Table of longitudinal speed of sound and elastic constant C12 for crystals that contain magnesium

Each of the 11 crystals that contain magnesium in the table was calculated with PET-OMat-S in UPET, and the rows give the resulting longitudinal speed of sound and elastic constant C12.

```
crystal                longitudinal speed of sound (km/s)  C12 (GPa)
MgSc4NiO8 (F-43m)                                    7.77      114.3
MgCdC2S6 (R-3)                                       4.85       38.1
Y4MgScOs2 (R-3m)                                     3.67       66.5
MgCdO2 (P4/mmm)                                      6.13       76.9
Mg2ZnTe2S (P3m1)                                     3.87       29.6
MgZn2Se2S (P-3m1)                                    4.67       43.1
MgZnCd2S4 (I-4)                                      4.70       48.5
MgZnSn (half-Heusler)                                3.41       35.8
Mg2AsI (R3m)                                         3.02       28.1
MgCr4Ga (P4/nmm)                                     5.36       53.8
MgTi4NiO8 (F-43m)                                    7.27      130.1
```

The longitudinal speed of sound and the elastic constant C12 move mostly in the same direction: a higher longitudinal speed of sound usually goes with a higher elastic constant C12. Compare MgCdC2S6 with Y4MgScOs2: although MgCdC2S6 has the higher longitudinal speed of sound, 4.85 km/s as opposed to 3.67 km/s, its elastic constant C12 (38.1 GPa) is lower than that of Y4MgScOs2 (66.5 GPa).

In the elastic constant C12 column, the top value is found for MgTi4NiO8 and the bottom value for Mg2AsI, 130.1 GPa and 28.1 GPa respectively. If only the 3 crystals that contain oxygen are taken, the mean elastic constant C12 is 107.1 GPa. For the crystals that remain it is 42.9 GPa.